**Crystals of three elements: birefringence, formation energy, density and mean nearest-neighbour distance**

Here are calculated birefringence, formation energy, density and mean nearest-neighbour distance for 12 crystals of three elements. The calculations were done with LDA in VASP.

```
crystal,structure,"birefringence, extraordinary less ordinary index",formation energy (eV/atom),density (g/cm³),mean nearest-neighbour distance (Å)
LuAlO3,R32,-0.073,-3.548,7.75,1.978
SiGe5N8,I-4,-0.003,-0.515,5.53,1.796
TiPtGe,half-Heusler,0.000,-0.907,10.30,2.547
AlIn3O6,R3,-0.059,-2.280,6.89,1.979
SrTiO3,P4mm,-0.001,-3.586,5.28,2.075
K3NaS2,Fd-3m,0.000,-0.977,2.02,3.038
NaAg3S2,Fd-3m,0.000,-0.380,6.27,2.493
NaBiF4,R-3m,-0.033,-2.714,6.06,2.308
NaLi3O2,Pn-3m,0.000,-1.821,2.22,2.096
SrCaTe2,R-3m,0.006,-1.736,4.89,3.163
AlCuO2,R-3m,-0.355,-2.423,5.27,1.849
CeSeO,half-Heusler,0.000,-1.969,6.62,2.676
```

Of all entries, SrCaTe2 has the highest birefringence, at 0.006, and AlCuO2 has the lowest, at -0.355. As a rule, the higher the birefringence, the larger the mean nearest-neighbour distance, although the trend is not strict.

SiGe5N8 does not fit the trend. Compared with LuAlO3, its birefringence is higher (-0.003 against -0.073), while its mean nearest-neighbour distance is smaller (1.796 Å against 1.978 Å). Mean birefringence: -0.162 for the 3 crystals that contain aluminium, -0.003 for all others.